Crystals that contain carbon, calculated mean nearest-neighbour distance, effective electron mass, formation energy and density

Listed below are 8 crystals that contain carbon together with their mean nearest-neighbour distance, effective electron mass, formation energy and density. All values were calculated with LDA using CP2K.

| crystal | mean nearest-neighbour distance (Å) | electron mass (mₑ) | formation energy (eV/atom) | density (g/cm³) |
|---|---|---|---|---|
| CaCN2 (R-3m) | 1.5264 | 0.59 | -1.12 | 2.40 |
| Si3GeC2N8 (Pm) | 1.5913 | 0.55 | -0.60 | 3.85 |
| KCdCClO3 (P-6m2) | 1.8656 | 0.33 | -1.66 | 3.74 |
| Si4SnC5 (R3m) | 1.8855 | 0.36 | 0.07 | 4.37 |
| Si4PbC5 (I-4) | 1.9024 | 0.31 | 0.12 | 5.65 |
| SiSnC2 (P3m1) | 1.9515 | 0.33 | 0.45 | 5.62 |
| GePbC2 (P-4m2) | 2.0418 | 0.31 | 0.97 | 9.03 |
| SnPbSeC (R3m) | 2.3872 | 0.32 | 0.62 | 6.94 |

Averaged over the 3 crystals that contain lead, the effective electron mass is 0.31 mₑ. For the remaining crystals, the average is 0.43 mₑ. Crystals with a higher density tend to have a smaller effective electron mass. This does not hold for every pair. Si4SnC5 has a higher density than KCdCClO3 (4.37 g/cm³ against 3.74 g/cm³), but a larger effective electron mass (0.36 mₑ against 0.33 mₑ).